## A comparison of crystals that contain selenium by density and formation energy

The table below lists the density and formation energy of 11 crystals that contain selenium, all of which I calculated with optB88-vdW in CP2K 2026.2.

| crystal | structure | density (g/cm³) | formation energy (eV/atom) |
|---|---|---|---|
| HgSe | rock salt | 9.33 | −0.075 |
| Au3AsSeS2 | Cm | 8.23 | −0.010 |
| Ta2NbReSe8 | P3m1 | 7.78 | −0.664 |
| ZrWSe4 | P2/m | 7.00 | −0.794 |
| Sn4PbSe5 | I4/mmm | 6.12 | −0.502 |
| Zn5Hg2Te6Se | Imm2 | 6.04 | −0.447 |
| NbMoSe2S2 | Cm | 5.57 | −0.959 |
| NbMo3Se3S5 | P3m1 | 5.40 | −0.944 |
| InSe | P-6m2 | 5.22 | −0.526 |
| HfSn3SeS7 | Pm | 4.86 | −0.758 |
| MgZnSe2 | R3m | 4.04 | −0.990 |

When I compared the formation energy with the density, a higher formation energy was most of the time linked to a higher density. An example that breaks the pattern is Zn5Hg2Te6Se compared with Ta2NbReSe8. Its formation energy (−0.447 eV/atom) is higher than that of Ta2NbReSe8 (−0.664 eV/atom), and still its density (6.04 g/cm³) is lower than the 7.78 g/cm³ of Ta2NbReSe8. The density ranges from 4.04 g/cm³ for MgZnSe2 to 9.33 g/cm³ for HgSe.